# Table of volume per atom and band gap for crystals that contain aluminium

Listed here are volume per atom and band gap for 12 crystals that contain aluminium. They were obtained from calculations with GPAW 26.7.0 at the MS2 level. The mean atomic mass is not a calculated quantity. It follows directly from the chemical formula.

<table>
<tr><th>crystal</th><th>structure</th><th>mean atomic mass (u)</th><th>volume per atom (Å³)</th><th>band gap (eV)</th></tr>
<tr><td>ScAl3N4</td><td>P-43m</td><td>23</td><td>11.433</td><td>3.49</td></tr>
<tr><td>GaAl3N4</td><td>Pm-3m</td><td>26</td><td>8.640</td><td>2.07</td></tr>
<tr><td>Al2GaAs2P</td><td>Imm2</td><td>51</td><td>22.143</td><td>1.77</td></tr>
<tr><td>Al3SbAs2</td><td>I-4m2</td><td>59</td><td>24.950</td><td>1.50</td></tr>
<tr><td>Ga3AlN4</td><td>Pm-3m</td><td>37</td><td>9.255</td><td>1.05</td></tr>
<tr><td>Al2InAsP2</td><td>P3m1</td><td>51</td><td>22.826</td><td>0.97</td></tr>
<tr><td>GaAlSb2</td><td>P-4m2</td><td>85</td><td>28.871</td><td>0.77</td></tr>
<tr><td>AlIn3As3P</td><td>P3m1</td><td>78</td><td>26.116</td><td>0.66</td></tr>
<tr><td>AlGa2Sb2As</td><td>Cm</td><td>81</td><td>26.773</td><td>0.46</td></tr>
<tr><td>AlAs</td><td>NiAs type</td><td>51</td><td>17.949</td><td>0.00</td></tr>
<tr><td>AlCo</td><td>CsCl type</td><td>43</td><td>11.308</td><td>0.00</td></tr>
<tr><td>VAlRe2</td><td>F-43m</td><td>113</td><td>14.024</td><td>0.00</td></tr>
</table>

- Crystals with a larger volume per atom tend to have a higher mean atomic mass as well, though not in every case.
- A counterexample is Al3SbAs2 against VAlRe2: its volume per atom is larger (24.950 Å³ against 14.024 Å³), but its mean atomic mass of 59 u is lower than the 113 u of VAlRe2.
- The same inconsistency appears for ScAl3N4 relative to Ga3AlN4. ScAl3N4 has the larger volume per atom (11.433 Å³ vs. 9.255 Å³), whereas its mean atomic mass is lower (23 u vs. 37 u).
- Of the crystals listed, GaAlSb2 has the largest volume per atom, at 28.871 Å³, and GaAl3N4 the smallest, at 8.640 Å³.
- For the 3 crystals in the table that contain nitrogen, the volume per atom averages 9.776 Å³. The remaining crystals average 21.662 Å³.